### Crystals that contain oxygen: calculated mean nearest-neighbour distances

For this exercise we took 10 crystals that contain oxygen and calculated their mean nearest-neighbour distances with MACE-MPA-0, using MACE. The results are in the table. The mean atomic mass in the table was not a result of the calculations. It followed directly from the chemical formula.

```
crystal            mean nearest-neighbour distance (Å)  mean atomic mass (u)
VRuBi2O6 (P4/mmm)                                 2.14                    67
SrHfO2 (R3m)                                      2.14                    75
AlHO2 (Pmn2_1)                                    1.37                    15
SnSiO4 (P321)                                     1.76                    35
SrLaCuO4 (Cmcm)                                   2.13                    51
ZrHfPb3O7 (I4mm)                                  2.19                    84
Cu2SeO (P-4m2)                                    2.10                    56
Ca2LaRuO6 (R-3)                                   2.10                    42
Na2GeTeO6 (R3)                                    2.01                    34
CoRh2O4 (spinel)                                  2.02                    47
```

As a rule, a higher mean atomic mass went along with a larger mean nearest-neighbour distance in this table. The rule was a tendency, and it had exceptions. Not all crystals followed this. Compared with Na2GeTeO6, SnSiO4 had a higher mean atomic mass, 35 u against 34 u, and still a smaller mean nearest-neighbour distance, 1.76 Å against 2.01 Å. The mean nearest-neighbour distance was largest for ZrHfPb3O7 at 2.19 Å and smallest for AlHO2 at 1.37 Å.